**Results for yttrium-doped crystals: distance to the site's neighbours and substitution energy**

The distance to the site's neighbours and substitution energy of 11 yttrium-doped crystals follow, all computed in UPET 0.3.1 with PET-OMAD-S.

| crystal | crystal structure | defect | mean distance to neighbours (Å) | substitution energy (eV) |
|---|---|---|---|---|
| HfSiO4 | Cmmm | Y-doped, cell of 24 atoms | 2.1767 | 2.8 |
| ZrO2 | rutile | Y-doped, cell of 24 atoms | 2.2220 | 2.2 |
| HfNbC2 | P4/mmm | Y-doped, cell of 32 atoms | 2.3279 | 1.8 |
| HfTi3Be4Si4 | P2/m | Y-doped, cell of 24 atoms | 2.7631 | 0.4 |
| HfPt3 | P6_3/mmc | Y-doped, cell of 32 atoms | 2.8517 | 0.3 |
| LuH2 | fluorite | Y-doped, cell of 24 atoms | 2.1956 | -0.5 |
| Zr2HfTaS8 | – | Y-doped, sheet, cell of 24 atoms | 2.6731 | -0.5 |
| Ba3N | P6_3/mcm | Y-doped, cell of 24 atoms | 2.1748 | -0.6 |
| Mg2Zn5O7 | R3m | Y-doped, cell of 42 atoms | 2.1272 | -0.8 |
| Ba2CuHgO4 | P4/mmm | Y-doped, cell of 32 atoms | 2.4372 | -1.8 |
| Pt | fcc | Y-doped, cell of 36 atoms | 2.8038 | -3.6 |

Sorted by substitution energy, the crystals show no clear pattern in distance to the site's neighbours. Averaged over the 4 crystals that contain oxygen, the distance to the site's neighbours is 2.2408 Å. The others average 2.5414 Å. The defects are neutral. Their energies refer to atoms exchanged with the pure elements.